# Point defects in crystals that contain zinc: distance to the site's neighbours, maximum atomic spin moment and maximum gap near the Fermi level

Set out below are the distance to the site's neighbours, maximum atomic spin moment and maximum gap near the Fermi level of 8 point defects in crystals that contain zinc. Every value was calculated with VASP 6.6.1, using PBEsol.

| crystal | crystal structure | defect | mean distance to neighbours (Å) | max. spin moment of an atom (μB) | max. gap near the Fermi level (eV) |
|---|---|---|---|---|---|
| MgZnO2 | R-3m | Ag-doped, cell of 28 atoms | 2.270 | 0.333 | 1.3 |
| ZnO | wurtzite | Mn-doped, cell of 36 atoms | 2.011 | 4.247 | 0.4 |
| YZnGaO4 | R3m | Ag-doped, cell of 28 atoms | 2.200 | 0.386 | 1.0 |
| Zn4SeS3 | P-43m | Fe-doped, cell of 32 atoms | 2.319 | 3.186 | 0.7 |
| Cs3ZnBr5 | I4/mcm | Ga-doped, cell of 36 atoms | 2.551 | 0.316 | 2.0 |
| MgZn2O3 | Cmc2_1 | 16.7% N | 1.995 | 0.397 | 1.2 |
| InGaZnO4 | R3m | Ca-doped, cell of 28 atoms | 2.319 | 0.068 | 1.5 |
| MgZnMo2O8 | P2 | V-doped, cell of 24 atoms | 1.784 | 0.159 | 2.2 |

At 4.247 μB, the maximum atomic spin moment of Mn-doped ZnO is the largest in the table, whereas that of Ca-doped InGaZnO4, at 0.068 μB, is the smallest. The maximum atomic spin moment and the maximum gap near the Fermi level broadly move in opposite directions: where the one is larger, the other is usually smaller. The tendency does not hold for Ga-doped Cs3ZnBr5 and Ca-doped InGaZnO4. Although the maximum atomic spin moment of Ga-doped Cs3ZnBr5 is larger (0.316 μB as against 0.068 μB), its maximum gap near the Fermi level of 2.0 eV is larger than the 1.5 eV of Ca-doped InGaZnO4.